Calculations with EV93 in VASP gave the electronic permittivity and minimum direct gap of 6 crystals of space group I-42d, which the table reports. The geometries had been relaxed with r2SCAN before the present calculations. The mean atomic mass follows from the chemical formula and is not a result of the calculations.

```
crystal  electronic relative permittivity  mean atomic mass (u)  minimum direct gap (eV)
MgSiAs2                             8.929                    51                      1.6
GeSe2                               6.375                    77                      2.3
LiInS2                              4.445                    46                      2.9
LiYS2                               3.964                    40                      3.6
LiGaS2                              4.455                    35                      3.7
LiAlS2                              3.963                    25                      4.3
```

As a tendency, the crystals with the larger minimum direct gaps have the lower mean atomic masses. The tendency does not hold for GeSe2 compared with MgSiAs2. Although the minimum direct gap of GeSe2 is larger, at 2.3 eV against 1.6 eV, its mean atomic mass of 77 u is higher than the 51 u of MgSiAs2. The series LiAlS2 4.3 eV, LiGaS2 3.7 eV, LiInS2 2.9 eV varies a single element down its group. Each step lowers the minimum direct gap.